For 15 crystals that contain lutetium, the minimum optical phonon frequency, bulk modulus, mean nearest-neighbour distance and Young's modulus were computed with SevenNet using SevenNet-0+D3(BJ). The values are collected in the table below.

| crystal | min. optical phonon at Γ (cm⁻¹) | bulk modulus (GPa) | mean nearest-neighbour distance (Å) | Young's modulus (GPa) |
|---|---|---|---|---|
| Lu4P2O3 (P-6m2) | −105.57 | 108 | 2.3487 | 76.3 |
| LaLuY2O6 (P3m1) | 65.64 | 141 | 2.2946 | 103.7 |
| LuIn3O6 (R3) | 113.02 | 156 | 2.1487 | 150.4 |
| La2LuTaO7 (Cmmm) | −130.53 | 139 | 2.1475 | 175.4 |
| La2LuAlO6 (R-3) | 67.75 | 161 | 2.0456 | 150.7 |
| LuTaO4 (P2_1) | 97.66 | 178 | 2.0389 | 222.4 |
| LuScO3 (R-3c) | −268.19 | 138 | 2.0204 | 115.7 |
| LuSbO4 (P2_12_12) | 95.70 | 159 | 2.0133 | 163.5 |
| Lu4Ti3O12 (R-3) | 26.13 | 156 | 1.9954 | 218.1 |
| Lu4NbGaO10 (Cc) | 48.13 | 89 | 1.9615 | 103.2 |
| Lu2AlGaO6 (Cm) | 30.04 | 154 | 1.9573 | 157.0 |
| LuGaO3 (C2/m) | 41.40 | 134 | 1.9164 | 141.8 |
| LuScAl2O6 (P2_1/c) | −80.35 | 151 | 1.8425 | 183.2 |
| Lu2AsPO8 (I-4m2) | 93.93 | 151 | 1.7325 | 166.1 |
| LuAlSi2O7 (C2/m) | 47.64 | 142 | 1.7033 | 141.4 |

Broadly speaking, bulk modulus and Young's modulus move together: the crystals whose bulk modulus is higher mostly show a higher Young's modulus. A comparison of LuIn3O6 with La2LuTaO7 runs the other way. With 156 GPa against 139 GPa, the bulk modulus of LuIn3O6 is higher, while its Young's modulus, 150.4 GPa against 175.4 GPa, is lower. Negative values in this table are the conventional way of reporting imaginary phonon frequencies. Wherever one appears, the structure in this form is not stable.